Calculations with LDA in GPAW 26.7.0 were carried out for 17 crystals that contain selenium, and the resulting density, band gap and mean nearest-neighbour distance are collected below. Unlike the other values, the mean atomic mass was not calculated but taken from the formula.

| crystal | structure | density (g/cm³) | mean atomic mass (u) | band gap (eV) | mean nearest-neighbour distance (Å) |
|---|---|---|---|---|---|
| Mg4Te2SeS | P-42m | 3.49 | 57.9 | 1.70 | 2.55 |
| MgSe2 | Pa-3 | 4.72 | 60.7 | 1.58 | 2.47 |
| ScSe | rock salt | 5.41 | 62.0 | 0.00 | 2.67 |
| Ni3Se2 | R32 | 7.88 | 66.8 | 0.00 | 2.31 |
| Mg3Te2Se | Imm2 | 3.79 | 67.8 | 2.09 | 2.62 |
| Cu2Se | Pn-3m | 5.21 | 68.7 | 1.68 | 2.20 |
| Sc2ZrAs2Se2 | Pmmm | 5.47 | 69.8 | 0.00 | 2.64 |
| ZnBeTeSe | P1 | 5.44 | 70.2 | 1.60 | 2.33 |
| CuSe | P6_3/mmc | 6.28 | 71.3 | 0.00 | 2.32 |
| FeSe2 | Pnnm | 7.63 | 71.3 | 0.32 | 2.31 |
| NaInSe2 | R-3m | 5.39 | 73.9 | 0.92 | 2.79 |
| GaInCu2Se4 | I-4 | 5.89 | 78.4 | 0.00 | 2.40 |
| Hf3NbSe8 | C2/m | 7.67 | 105.0 | 0.00 | 2.57 |
| BiAsTeSe2 | R3m | 7.37 | 113.9 | 0.30 | 2.78 |
| Pb4SeS3 | Pm-3m | 8.18 | 125.5 | 0.00 | 2.94 |
| Hg2SeS | R3m | 8.08 | 128.1 | 0.00 | 2.55 |
| PtBiSe | P2_13 | 12.27 | 161.0 | 0.00 | 2.63 |

For PtBiSe, a density of 12.27 g/cm³ is obtained, the highest in the table. The lowest, 3.49 g/cm³, is obtained for Mg4Te2SeS. A higher density mostly goes with a higher mean atomic mass. An exception is seen for Ni3Se2 and NaInSe2: Ni3Se2 has the higher density of the two (7.88 g/cm³ against 5.39 g/cm³), yet its mean atomic mass is lower (66.8 u against 73.9 u). NaInSe2 is less dense than Ni3Se2 although its atoms are heavier. This is because they take up more room, 22.8 Å³ per atom against 14.1 Å³, and density is mean atomic mass divided by volume per atom. If the table is divided, the 3 crystals that contain magnesium give a mean density of 4.00 g/cm³, and the others give 7.01 g/cm³. Slightly smaller volumes than measured, and thus slightly higher densities, are usually obtained with LDA. These results do not show that every crystal listed can be made. Some of them exist only on paper.